### Density of states near the Fermi level, change in volume per atom and distance to the site's neighbours across point defects in crystals that contain carbon

I ran r2SCAN calculations in VASP 6.6.1 for 14 point defects in crystals that contain carbon. The table gives their density of states near the Fermi level, change in volume per atom and distance to the site's neighbours.

| crystal | crystal structure | defect | DOS within 0.4 eV of the Fermi level (states/eV per atom) | change in volume (%) | mean distance to neighbours (Å) |
|---|---|---|---|---|---|
| TaSi3C4 | P3m1 | 12.5% N | 0.18 | -1.126 | 2.0423 |
| ZrHfC2 | P4/mmm | 12.5% O | 0.19 | -0.972 | 2.3647 |
| Si4Ge2SnC3 | P3m1 | N-doped, cell of 30 atoms | 0.19 | -0.149 | 1.8222 |
| HfTi2C3 | P-3m1 | 12.5% W | 0.20 | -0.260 | 2.1781 |
| YC2 | I4/mmm | Ca-doped, cell of 24 atoms | 0.24 | 1.105 | 2.6767 |
| AlMo3C2N2 | P-3m1 | 12.5% O | 0.24 | 0.431 | 2.1841 |
| HfTiNbC3 | P3m1 | 25% Zr | 0.24 | 0.436 | 2.2995 |
| HfTaC2 | P4/mmm | 25% N | 0.27 | -1.281 | 2.2708 |
| TaSiC2 | P6_3mc | Al-doped, cell of 32 atoms | 0.29 | 0.854 | 2.0308 |
| Zr4TiCN4 | Immm | 12.5% O | 0.32 | 0.404 | 2.3656 |
| Re2C | P6_3/mmc | 6.25% Ag | 0.34 | 1.044 | 2.3096 |
| Ta4CN2 | I4/mmm | 25% O | 0.36 | 0.447 | 2.2725 |
| Nb3W3C5 | Cm | 20% B | 0.37 | 1.141 | 2.2168 |
| Hf3Al2WC2 | P3m1 | 25% Si | 0.38 | 4.439 | 2.6002 |

Hf3Al2WC2 with 25% Si has the largest change in volume per atom in the table, at 4.439 %. HfTaC2 with 25% N has the smallest, at -1.281 %. Crystals with a higher density of states near the Fermi level mostly have a larger change in volume per atom as well. It is a tendency, not a strict rule. HfTaC2 with 25% N is one case that doesn't fit. Its density of states near the Fermi level of 0.27 states/eV per atom is higher than the 0.19 states/eV per atom of N-doped Si4Ge2SnC3. Its change in volume per atom of -1.281 % is smaller than the -0.149 % of N-doped Si4Ge2SnC3. Likewise, Zr4TiCN4 with 12.5% O and Ca-doped YC2 do not follow it. For density of states near the Fermi level, Zr4TiCN4 with 12.5% O comes out at 0.32 states/eV per atom and Ca-doped YC2 at 0.24 states/eV per atom, so Zr4TiCN4 with 12.5% O has the higher density of states near the Fermi level. For change in volume per atom, Zr4TiCN4 with 12.5% O gives 0.404 % and Ca-doped YC2 gives 1.105 %, so the change in volume per atom of Zr4TiCN4 with 12.5% O is smaller.